**Calculated density of states near the Fermi level, maximum atomic spin moment and degree of spin polarisation near the Fermi level for crystals of three elements**

Using GPAW with WC, we calculated the density of states near the Fermi level, maximum atomic spin moment and degree of spin polarisation near the Fermi level for 15 crystals of three elements. The table shows what came out. The crystal structures had been relaxed with PBEsol before these calculations. The column with the mean atomic mass needs no calculation, since the formula fixes it.

| crystal | structure | DOS within 0.2 eV of the Fermi level (states/eV per atom) | max. spin moment of an atom (μB) | mean atomic mass (u) | degree of spin polarisation (%) |
|---|---|---|---|---|---|
| TaNbMn4 | F-43m | 1.558 | 0.355 | 82 | 8.1 |
| Co5AuSn2 | Amm2 | 1.327 | 1.382 | 91 | 58.0 |
| AlCo2Cu | P4/mmm | 1.222 | 0.622 | 52 | 72.8 |
| CoNiW2 | P4/mmm | 1.209 | 0.344 | 121 | 0.3 |
| Fe2Co5Pd3 | P3m1 | 1.173 | 2.467 | 73 | 57.6 |
| VMnP2 | P-3m1 | 0.735 | 1.354 | 42 | 10.9 |
| LaVGe4 | F222 | 0.663 | 0.793 | 80 | 13.4 |
| LiFeO2 | I4_1/amd | 0.659 | 2.543 | 24 | 50.8 |
| NaFeF3 | Cmcm | 0.655 | 3.554 | 27 | 100.0 |
| TiCoO3 | R-3 | 0.624 | 2.471 | 31 | 100.0 |
| MnCoS | half-Heusler | 0.615 | 3.207 | 49 | 99.0 |
| GaFe3Co4 | P4/mmm | 0.570 | 2.743 | 59 | 37.1 |
| Fe2CoGe | F-43m | 0.456 | 2.598 | 61 | 35.6 |
| MnBeN2 | P6_3/mmc | 0.362 | 1.045 | 23 | 97.8 |
| Mg4VN4 | P-43m | 0.327 | 0.952 | 23 | 99.5 |

The mean atomic mass and the density of states near the Fermi level mostly rise together here. The tendency does not hold everywhere. Compare Fe2CoGe and LiFeO2: the mean atomic mass is 61 u for Fe2CoGe and 24 u for LiFeO2, while the density of states near the Fermi level is 0.456 states/eV per atom for Fe2CoGe and 0.659 states/eV per atom for LiFeO2, so the density of states near the Fermi level of Fe2CoGe is lower. Of the crystals in the table, TaNbMn4 has the highest density of states near the Fermi level, at 1.558 states/eV per atom, and Mg4VN4 has the lowest density of states near the Fermi level, at 0.327 states/eV per atom.